# A data brief on crystals of space group I-42d: mean nearest-neighbour distance, formation energy and band gap

Listed here are 8 crystals of space group I-42d together with their mean nearest-neighbour distance, formation energy and band gap. The values come from SG4 calculations run in VASP.

| crystal | mean nearest-neighbour distance (Å) | formation energy (eV/atom) | band gap (eV) |
|---|---|---|---|
| MgGeP2 | 2.373 | -0.25 | 1.193 |
| ScCuSe2 | 2.446 | -0.89 | 1.052 |
| InCuSe2 | 2.449 | -0.38 | 0.000 |
| MgGeAs2 | 2.476 | -0.19 | 0.711 |
| CdPbP2 | 2.564 | 0.17 | 0.000 |
| CdPbAs2 | 2.654 | 0.13 | 0.000 |
| MgGeSb2 | 2.682 | 0.02 | 0.331 |
| MgGeBi2 | 2.768 | 0.16 | 0.000 |

On the whole, the band gap and the mean nearest-neighbour distance move in opposite directions: a larger band gap mostly goes with a smaller mean nearest-neighbour distance. Compare MgGeSb2 with InCuSe2: the band gap is 0.331 eV for MgGeSb2 and 0.000 eV for InCuSe2, so MgGeSb2 has the larger band gap. Its mean nearest-neighbour distance, however, is larger, 2.682 Å against 2.449 Å. In the series MgGeP2 1.193 eV, MgGeAs2 0.711 eV, MgGeSb2 0.331 eV, MgGeBi2 0.000 eV, only one element changes, moving down its group, and the band gap falls at each step.